This table covers 8 films that contain gallium. The minimum direct gap and ionisation energy shown for each were computed with PBE, and the runs were done in GPAW 26.7.0. All calculations start from structures relaxed with LDA.

| crystal | crystal structure | film | minimum direct gap (eV) | ionisation energy (eV) |
|---|---|---|---|---|
| Ga3As2N(10-10) | – | 10 Å, N at the surface | 0.23 | 4.718 |
| Ga3SbP2(11-20) | P3m1 | 6.0 Å | 0.27 | 5.096 |
| Ga2BiAs(11-20) | R3m | 10.5 Å | 0.36 | 4.326 |
| Ga3AsP2(11-20) | P3m1 | 5.8 Å | 0.58 | 5.241 |
| GaTlSe2(100) | I4/mcm | 3.9 Å | 0.98 | 5.468 |
| GaBP2(11-20) | R3m | 7.0 Å | 1.06 | 5.372 |
| GaP(10-10) | wurtzite | 9.9 Å | 1.52 | 5.212 |
| GaPO4(110) | C222_1 | 14.5 Å | 4.50 | 8.259 |

- There is a tendency for the ionisation energy and the minimum direct gap to rise together, so a higher ionisation energy usually comes with a larger minimum direct gap.
- One exception is GaTlSe2(100), with an ionisation energy of 5.468 eV and a minimum direct gap of 0.98 eV, compared with GaP(10-10), with an ionisation energy of 5.212 eV and a minimum direct gap of 1.52 eV. Its ionisation energy is higher, but its minimum direct gap is smaller.
- In this table, GaPO4(110) has the largest minimum direct gap, at 4.50 eV, and Ga3As2N(10-10) the smallest, at 0.23 eV.
- Taking only the 3 crystals that contain arsenic, the mean minimum direct gap is 0.39 eV. The remaining crystals average 1.67 eV.